## Calculated minimum direct gap and minimum optical phonon frequency of crystals of four elements

The table lists minimum direct gap and minimum optical phonon frequency for 8 crystals of four elements, calculated with r2SCAN in the unnamed plane-wave code.

| crystal | structure | minimum direct gap (eV) | min. optical phonon at Γ (cm⁻¹) |
|---|---|---|---|
| YScV2O8 | I-4 | 2.94 | 162 |
| Mg2GaAuS4 | I-42m | 2.00 | -33 |
| Sr4GeSnO8 | C2/m | 3.53 | 70 |
| HfZnCu2S4 | I-42m | 1.47 | 67 |
| Zn2Cd2Te3Se | P3m1 | 0.65 | 24 |
| BaSrHf2O6 | Imm2 | 4.53 | 26 |
| CaGaAsO | P6_3mc | 2.20 | 57 |
| Hf2SiSnO8 | I-4m2 | 4.20 | 45 |

Of all entries, Zn2Cd2Te3Se shows the smallest minimum direct gap, 0.65 eV, and BaSrHf2O6 the largest minimum direct gap, 4.53 eV. In this set, minimum optical phonon frequencies do not follow minimum direct gaps in any clear way. Of the crystals listed, 5 contain oxygen. Their mean minimum direct gap is 3.48 eV, that of the others 1.37 eV. Negative entries in the table mark imaginary frequencies. They show that this form of the structure is not stable. Some of these crystals exist only on paper. Whether each can be made lies outside what these calculations show.